Mean nearest-neighbour distance and formation energy across a set of crystals of space group R-3m

The table lists the mean nearest-neighbour distance and formation energy of 11 crystals of space group R-3m, all calculated with LDA in SIESTA.

| crystal | mean nearest-neighbour distance (Å) | formation energy (eV/atom) |
|---|---|---|
| NiRu | 2.54 | 0.170 |
| Na3LiO2 | 1.94 | −1.390 |
| AgSbSe2 | 2.79 | −0.143 |
| Sn3Pb4Se7 | 3.00 | −0.543 |
| Rh3Pb2S2 | 2.46 | −0.467 |
| InAgS2 | 2.65 | −0.556 |
| Ge5Se3S2 | 2.73 | −0.365 |
| Sn2SeS | 2.90 | −0.543 |
| MgPbSe2 | 2.83 | −0.932 |
| YAlN2 | 2.19 | −1.878 |
| CaAs2C | 2.06 | 0.336 |

The highest formation energy belongs to CaAs2C, at 0.336 eV/atom, and the lowest formation energy to YAlN2, at −1.878 eV/atom. Plot formation energy against mean nearest-neighbour distance for this set and you get a scatter without an obvious trend.